**Crystals that contain barium: calculated density and volume per atom**

I calculated the density and volume per atom of 14 crystals that contain barium with r2SCAN, using GPAW 26.7.0, and collect the results in the table below. I obtained the mean atomic mass from the chemical formula alone, not from the calculations.

| crystal | mean atomic mass (u) | density (g/cm³) | volume per atom (Å³) |
|---|---|---|---|
| BaPtGe (P2_13) | 135 | 8.561 | 26.19 |
| Ba2IrO4 (I4/mmm) | 76 | 8.157 | 15.44 |
| BaSrHfGeO6 (F-43m) | 57 | 7.433 | 12.78 |
| BaCaPd4As4 (I4/mmm) | 90 | 7.220 | 20.76 |
| BaTi2PbO6 (P4/mmm) | 54 | 7.101 | 12.54 |
| BaTi2PbO6 (Amm2) | 54 | 6.796 | 13.10 |
| Ba2VBiN4 (P4mm) | 74 | 6.760 | 18.13 |
| Ba2FeMoO6 (Fm-3m) | 52 | 6.577 | 13.19 |
| Ba2Ag2CS (P-6m2) | 89 | 6.122 | 24.16 |
| BaZnAsF (P4/nmm) | 74 | 5.697 | 21.61 |
| BaGe2 (CdI2 type) | 94 | 5.572 | 28.07 |
| BaGaGeF (P4/nmm) | 75 | 5.536 | 22.40 |
| KBaTiNbO6 (F-43m) | 41 | 5.373 | 12.77 |
| Ba3Ge4 (Cmmm) | 100 | 5.232 | 31.85 |

I observe a general tendency for the volume per atom to be larger in crystals whose mean atomic mass is higher, with some exceptions. This does not hold for Ba2IrO4 and BaZnAsF. Although Ba2IrO4 has the higher mean atomic mass (76 u against 74 u), its volume per atom (15.44 Å³) is smaller than that of BaZnAsF (21.61 Å³). Of the crystals in the table, 6 contain oxygen. Their volume per atom averages 13.30 Å³, against 24.15 Å³ for all others.